The table lists work function, maximum atomic spin moment and density of states near the Fermi level for 6 films with (11-20) faces. All values were calculated with AM05 in SIESTA 5.4.2. The structures used here come from a relaxation with PBEsol. That step came first.

| crystal | crystal structure | film | work function (eV) | max. spin moment of an atom (μB) | DOS within 0.2 eV of the Fermi level (states/eV per atom) |
|---|---|---|---|---|---|
| FeNiAs2(11-20) | – | 7 Å, Fe at the surface | 4.73 | 1.5 | 0.771 |
| CrAgTe2(11-20) | P-3m1 | 4.2 Å | 4.68 | 3.2 | 0.503 |
| NiPt(11-20) | WC type | 6.7 Å | 4.58 | 0.8 | 1.714 |
| CoCu(11-20) | R-3m | 8.6 Å | 4.26 | 1.8 | 1.064 |
| Al2Co(11-20) | P-3m1 | 6.9 Å | 3.88 | 1.1 | 0.857 |
| MnNiTe2(11-20) | R-3m | 5.7 Å | 3.84 | 4.2 | 0.538 |

Sorted by density of states near the Fermi level, the crystals show a mostly falling maximum atomic spin moment. A crystal with a higher density of states near the Fermi level usually has a smaller maximum atomic spin moment. CoCu(11-20) does not follow this. Its density of states near the Fermi level is higher than that of FeNiAs2(11-20), 1.064 states/eV per atom against 0.771 states/eV per atom. Yet its maximum atomic spin moment is larger: 1.8 μB against 1.5 μB.